# Computed ionisation energy, electron affinity and surface energy for films that contain sulfur

The table that follows gathers 19 films that contain sulfur together with their ionisation energy, electron affinity and surface energy. The values are not measured but calculated, with PBE as implemented in VASP.

| crystal | crystal structure | film | ionisation energy (eV) | electron affinity (eV) | surface energy (J/m²) |
|---|---|---|---|---|---|
| Sn2TeS3(110) | Imm2 | 10.9 Å | 5.53 | 5.370 | 0.21 |
| HfTiS4(010) | Pc | 6.2 Å | 6.61 | 5.334 | 0.19 |
| ZrSeS(110) | Imma | 10.7 Å | 5.80 | 5.181 | 0.41 |
| Ga2S3(11-20) | R-3c | 6.2 Å | 6.16 | 4.947 | 0.21 |
| Cd2Hg2SeS3(11-20) | P3m1 | 8.5 Å | 5.84 | 4.591 | 0.19 |
| AgBiS(010) | Pnma | 4.4 Å | 5.04 | 4.553 | 0.20 |
| CuBiSCl2(100) | Cmcm | 4.0 Å | 6.04 | 4.433 | 0.08 |
| CdS(110) | zinc blende | 8.4 Å | 6.02 | 4.351 | 0.34 |
| CuAsS(100) | Pnma | 5.7 Å | 4.47 | 4.274 | 0.32 |
| Ge2TeS(010) | Cm | 6.1 Å | 5.04 | 4.204 | 0.28 |
| MnCdS2(100) | Pmn2_1 | 4.1 Å | 5.10 | 4.091 | 0.33 |
| Pb6Te2SeS3(100) | C2/m | 19.8 Å | 4.59 | 4.038 | 0.31 |
| Zn2Hg2TeSe2S(11-20) | R3m | 4.3 Å | 5.61 | 3.935 | 0.07 |
| Pb4TeSeS2(11-20) | R3m | 6.6 Å | 4.62 | 3.894 | 0.38 |
| CdHgTeS(11-20) | P3m1 | 4.5 Å | 5.61 | 3.817 | 0.07 |
| Li3PS4(100) | I-42m | 14.0 Å | 5.80 | 3.782 | 0.44 |
| La4S3N2(100) | Pnnm | 10.2 Å | 4.29 | 3.206 | 0.86 |
| SnPb2S3(110) | I4/mmm | 11.9 Å | 4.34 | 3.177 | 0.09 |
| YPbPS(110) | P4/mmm | 8.7 Å | 3.17 | 3.110 | 0.45 |

Looking down the table, I see that the crystals with a larger electron affinity mostly show a higher ionisation energy too. Consider CuAsS(100) and Li3PS4(100). The electron affinity is 4.274 eV for CuAsS(100) and 3.782 eV for Li3PS4(100), so CuAsS(100) has the larger electron affinity. Its ionisation energy, however, is lower: 4.47 eV, as against 5.80 eV. A further exception concerns Sn2TeS3(110) and CuBiSCl2(100): Sn2TeS3(110) has the larger electron affinity (5.370 eV against 4.433 eV), yet its ionisation energy of 5.53 eV is lower than the 6.04 eV of CuBiSCl2(100). Among the crystals that contain lead, of which there are 4, the ionisation energy averages 4.18 eV, while among the rest it averages 5.53 eV.